We begin with a table of 13 point defects in crystals that contain selenium and their maximum atomic spin moment and maximum gap near the Fermi level. The values come from calculations with PBE, carried out in Quantum ESPRESSO.

```
crystal,crystal structure,defect,max. spin moment of an atom (μB),max. gap near the Fermi level (eV)
Zn2Pb4Te5Se,Pm,10% P,0.210,0.23
MoSe2,–,"14.3% Fe, sheet",1.601,0.27
SiSeS,–,"As-doped, sheet, cell of 36 atoms",0.107,0.30
NaCrSe2,R-3m,"Cr vacancy, cell of 27 atoms",2.692,0.58
Bi2SeO2,I4/mmm,"Ti-doped, cell of 25 atoms",0.458,0.62
Cs5AgSe3,P-62m,"Cs vacancy (3-fold site), cell of 26 atoms",0.059,0.98
Ge2Se3S,C2,"P-doped, +2% biaxial strain in the (100) plane, cell of 36 atoms",0.371,1.11
LaSeBr,Pnma,25% S,0.349,1.18
Na2SeO4,Fddd,"Na interstitial, cell of 29 atoms",0.260,1.41
KNaLi2Se2,P4mm,"25% P, +1% biaxial strain in the (001) plane",0.413,1.51
ZnAl2Se4,I-4,"Zn vacancy, cell of 34 atoms",0.190,1.89
Li4SeS,R-3m,"P-doped, cell of 24 atoms",0.362,2.21
Li2Se,Immm,"F interstitial, +0.5% biaxial strain in the (110) plane, cell of 25 atoms",0.359,2.36
```

The maximum atomic spin moment of the Cr vacancy in NaCrSe2, 2.692 μB, is the largest in the table, while that of the Cs vacancy in Cs5AgSe3, 0.059 μB, is the smallest. The maximum gap near the Fermi level and the maximum atomic spin moment seem to vary independently of each other in this table. The mean maximum atomic spin moment is 1.122 μB for the 3 crystals that contain sodium, and 0.407 μB for those that do not.